The table below lists the mean nearest-neighbour distance, density of states near the Fermi level and Fermi velocity of 6 crystals of space group Cmmm that contain germanium, as calculated with PBEsol in VASP 6.6.1. The mean atomic mass was determined from the chemical formula and not from the calculations.

```
crystal,mean nearest-neighbour distance (Å),mean atomic mass (u),DOS within 0.2 eV of the Fermi level (states/eV per atom),mean Fermi velocity (×10⁵ m/s)
Cr3Ge,2.409,57,0.9,3.14
TiTaGe2,2.594,94,0.5,4.41
Ti2SiGe,2.597,49,0.6,3.74
Fe2GeO,2.114,50,0.7,2.59
TiVGe2,2.538,61,0.7,3.13
AlGe,2.819,50,0.4,13.79
```

The Fermi velocity ranged from 2.59 ×10⁵ m/s for Fe2GeO to 13.79 ×10⁵ m/s for AlGe. On the whole, where the Fermi velocity was higher, the mean nearest-neighbour distance was larger too. One exception was Cr3Ge, whose Fermi velocity of 3.14 ×10⁵ m/s was higher than the 3.13 ×10⁵ m/s of TiVGe2, while its mean nearest-neighbour distance, 2.409 Å, was smaller than that of TiVGe2, 2.538 Å.